Using SCAN in VASP 6.6.1, we computed the refractive index at 589 nm and band gap of 6 crystals that contain tin. The table summarizes these results.

```
crystal    structure  refractive index at 589 nm  band gap (eV)
ScTaSn2O6      Fm-3m                         3.0          2.201
LaTaSn2O6      Fm-3m                         3.0          1.514
SrCaSn2O6     P4/mmm                         2.0          2.299
SiSnAs2        I-42d                         4.0          0.000
Ba3SnO4         Amm2                         2.4          1.982
Ba2SnO4       I4/mmm                         2.0          3.372
```

In most cases, the crystals with a larger band gap have a lower refractive index at 589 nm. The trend does not hold for ScTaSn2O6 and Ba3SnO4. ScTaSn2O6 has a band gap of 2.201 eV, which is larger than the 1.982 eV of Ba3SnO4. Its refractive index at 589 nm of 3.0 is still higher than the 2.4 of Ba3SnO4.